For 12 films that contain zinc, we calculated the mean nearest-neighbour distance, density of states near the Fermi level, surface energy and band gap with PBE, using Quantum ESPRESSO. The results are collected in the following table.

```
crystal	crystal structure	film	mean nearest-neighbour distance (Å)	DOS within 0.2 eV of the Fermi level (states/eV per atom)	surface energy (J/m²)	band gap (eV)
ZnCd(11-20)	WC type	10.2 Å	2.789	0.3	0.4	0.000
MnZnTe2(10-10)	P-3m1	7.1 Å	2.776	0.4	0.2	0.000
LaZn2InAs(100)	P4/nmm	9.4 Å	2.759	0.6	0.6	0.000
Hf4ZnSi(100)	I422	13.2 Å	2.725	0.9	2.2	0.000
ZnPd3(0001)	P6_3/mmc	9.0 Å	2.720	1.0	1.2	0.000
Zn3Cu(0001)	P6_3/mmc	4.3 Å	2.701	0.4	0.8	0.000
MnZn3(111)	Cu3Au type	8.8 Å	2.670	0.6	1.0	0.000
Ti2ZnPd(110)	P4mm	9.0 Å	2.636	0.8	1.6	0.000
Mn3Zn2Al(110)	P4/mmm	7.8 Å	2.611	0.9	1.7	0.000
Ti2ZnPt(110)	P4mm	4.6 Å	2.597	1.0	1.4	0.000
Zn2NiCu(110)	P4/mmm	5.8 Å	2.492	0.5	1.4	0.000
ZnCo(10-10)	P6/mmm	15.5 Å	2.453	0.8	1.3	0.000
```

Of all crystals here, MnZnTe2(10-10) comes out with the lowest surface energy, 0.2 J/m². At the other end is Hf4ZnSi(100), with 2.2 J/m². In most cases, the crystal with the higher density of states near the Fermi level also has the higher surface energy. This does not hold for ZnPd3(0001) and Ti2ZnPd(110). The density of states near the Fermi level of ZnPd3(0001) is higher (1.0 states/eV per atom against 0.8 states/eV per atom), but its surface energy of 1.2 J/m² is lower than the 1.6 J/m² of Ti2ZnPd(110).